Effective hole mass and effective electron mass calculated for crystals that contain silicon

We calculated the effective hole mass and effective electron mass of 9 crystals that contain silicon with PBEsol, using SIESTA, and collect the results in the table below. The structures entering the calculations were taken from an earlier relaxation with PBE. The mean atomic mass is included for reference and is fixed by the formula, independent of the calculations.

```
crystal,structure,mean atomic mass (u),hole mass (mₑ),electron mass (mₑ)
LuScSi2O7,C2,35,2.95,2.101
ZrHfSiGeO8,I-4,42,1.48,1.429
Zr2SiSnO8,I-4m2,38,2.92,0.727
SiGeC14,Imm2,17,0.54,0.632
SiC11,Cm,13,0.49,0.619
ScInSi2O7,C2,30,2.51,0.521
SiC,P6_3mc,20,0.62,0.495
SiGe3Sn4N8,P1,52,0.65,0.490
SiSnC2,P3m1,43,0.44,0.384
```

For the majority of entries, a crystal whose effective electron mass is larger than that of another also has a larger effective hole mass. Comparing SiC11 and SiGe3Sn4N8 shows a deviation from this behaviour, since SiC11 combines a larger effective electron mass (0.619 mₑ against 0.490 mₑ) with an effective hole mass that is smaller (0.49 mₑ against 0.65 mₑ). Values of the effective hole mass span the interval between 0.44 mₑ, found for SiSnC2, and 2.95 mₑ, found for LuScSi2O7.